# Calculated c-axis thermal expansion coefficient at 300 K and Young's modulus for crystals of space group I4/mmm

Listed are 9 crystals of space group I4/mmm with their c-axis thermal expansion coefficient at 300 K and Young's modulus, all calculated with PET-OMAD-S as implemented in UPET 0.3.1.

```
crystal  c-axis thermal expansion coefficient at 300 K (×10⁻⁶/K)  Young's modulus (GPa)
TaSi2                                                       10.4                  262.6
WSi2                                                         6.9                  401.1
YAg2                                                        17.0                   89.7
VSi2                                                         9.8                  303.2
Al2GaN3                                                     10.7                  441.9
VAl3                                                        12.6                  216.8
Al3Ag                                                       16.5                   71.2
W2Mo                                                         5.3                  296.6
ScAg2                                                       16.2                  102.5
```

The Young's moduli span 71.2 GPa (Al3Ag) to 441.9 GPa (Al2GaN3). A higher Young's modulus generally goes with a smaller c-axis thermal expansion coefficient at 300 K across these crystals. Al2GaN3 and W2Mo go against this tendency: Al2GaN3 has the higher Young's modulus (441.9 GPa against 296.6 GPa), yet its c-axis thermal expansion coefficient at 300 K is larger (10.7 ×10⁻⁶/K against 5.3 ×10⁻⁶/K). Averaged over the 3 crystals that contain silver, the Young's modulus is 87.8 GPa, compared with 320.4 GPa for the rest.